The elastic constant C13 and elastic constant C12 listed here for 8 crystals that contain sulfur are calculated values (PBEsol, GPAW). The mean atomic mass is not a calculated result but follows from the formula.

| crystal | structure | mean atomic mass (u) | C13 (GPa) | C12 (GPa) |
|---|---|---|---|---|
| SnPbSeS | R3m | 109.2 | 45.00 | 29 |
| NaLiS2 | P6_3/mmc | 23.5 | 15.71 | 27 |
| MgHgS2 | P-4m2 | 72.3 | 51.95 | 39 |
| MgZnSeS | P3m1 | 50.2 | 40.14 | 46 |
| ZrSiS | P4/nmm | 50.5 | 81.63 | 85 |
| Ga2SiS | I-42d | 49.9 | 51.36 | 57 |
| InCd2CuS4 | I-42m | 66.4 | 60.98 | 60 |
| CdHg2Te2S | P3m1 | 133.5 | 32.08 | 35 |

In this table, a higher elastic constant C13 usually comes with a higher elastic constant C12. The tendency fails for SnPbSeS compared with MgZnSeS. Its elastic constant C13 is higher (45.00 GPa against 40.14 GPa), but its elastic constant C12 is lower (29 GPa against 46 GPa). The highest elastic constant C12 belongs to ZrSiS, at 85 GPa, and the lowest elastic constant C12 to NaLiS2, at 27 GPa.

Calculations of this kind do not show whether all of these crystals can be made. Some exist only on paper.